We take 9 crystals of space group P3m1 that contain nitrogen and compare their densities of states near the Fermi level, calculated with LDA using Quantum ESPRESSO 7.5. Mean atomic mass is read off the composition, so it is not a result of the runs.

\begin{tabular}{lrr}
\hline
crystal & DOS within 0.2 eV of the Fermi level (states/eV per atom) & mean atomic mass (u) \\
\hline
TaWN2 & 0.75 & 98.2 \\
HfTaVN3 & 0.55 & 75.4 \\
RuWN2 & 0.55 & 78.2 \\
ZrMoCN & 0.38 & 53.3 \\
ZrHfTaN3 & 0.33 & 82.1 \\
HfMoN & 0.30 & 96.1 \\
GaB2SbN2 & 0.16 & 40.2 \\
Ga4AsN3 & 0.13 & 49.5 \\
Al3PN2 & 0.13 & 23.3 \\
\hline
\end{tabular}

The mean density of states near the Fermi level is 0.54 states/eV per atom for the 3 crystals that contain tantalum and 0.28 states/eV per atom for all the others. A higher density of states near the Fermi level usually comes with a higher mean atomic mass here, with some exceptions. Compare HfTaVN3 and HfMoN. The density of states near the Fermi level of HfTaVN3 is higher (0.55 states/eV per atom against 0.30 states/eV per atom), but its mean atomic mass is lower (75.4 u against 96.1 u).